This brief covers 10 films with (111) faces. The surface energy and mean nearest-neighbour distance in the table come from my EAM calculations in LAMMPS.

```json
[
  {"crystal": "FeCo3(111)", "crystal structure": "Cu3Au type", "film": "6.0 Å", "surface energy (J/m²)": 1.813, "mean nearest-neighbour distance (Å)": 2.49},
  {"crystal": "Ni(111)", "crystal structure": "fcc", "film": "12.2 Å", "surface energy (J/m²)": 1.787, "mean nearest-neighbour distance (Å)": 2.49},
  {"crystal": "Co3W(111)", "crystal structure": "Cu3Au type", "film": "8.3 Å", "surface energy (J/m²)": 1.694, "mean nearest-neighbour distance (Å)": 2.47},
  {"crystal": "MgZr3(111)", "crystal structure": "Cu3Au type", "film": "7.7 Å", "surface energy (J/m²)": 1.319, "mean nearest-neighbour distance (Å)": 3.10},
  {"crystal": "CuAu3(111)", "crystal structure": "Cu3Au type", "film": "11.5 Å", "surface energy (J/m²)": 1.265, "mean nearest-neighbour distance (Å)": 2.71},
  {"crystal": "Pd(111)", "crystal structure": "fcc", "film": "20.5 Å", "surface energy (J/m²)": 1.215, "mean nearest-neighbour distance (Å)": 2.72},
  {"crystal": "Al3Ag(111)", "crystal structure": "Cu3Au type", "film": "14.1 Å", "surface energy (J/m²)": 0.954, "mean nearest-neighbour distance (Å)": 2.83},
  {"crystal": "Ag3Au(111)", "crystal structure": "Cu3Au type", "film": "4.7 Å", "surface energy (J/m²)": 0.932, "mean nearest-neighbour distance (Å)": 2.76},
  {"crystal": "Al(111)", "crystal structure": "fcc", "film": "6.9 Å", "surface energy (J/m²)": 0.871, "mean nearest-neighbour distance (Å)": 2.86},
  {"crystal": "Au(111)", "crystal structure": "fcc", "film": "18.8 Å", "surface energy (J/m²)": 0.786, "mean nearest-neighbour distance (Å)": 2.84}
]
```

The highest surface energy in the table belongs to FeCo3(111), at 1.813 J/m², and the lowest to Au(111), at 0.786 J/m². Crystals with a higher surface energy mostly have a smaller mean nearest-neighbour distance, though not in every case. I note an exception in MgZr3(111) and Ag3Au(111). The surface energy is 1.319 J/m² for MgZr3(111) and 0.932 J/m² for Ag3Au(111), and the mean nearest-neighbour distance is 3.10 Å and 2.76 Å, so the mean nearest-neighbour distance of MgZr3(111) is larger. The crystals that contain gold, 3 in number, average 0.994 J/m² in surface energy, while the rest average 1.379 J/m².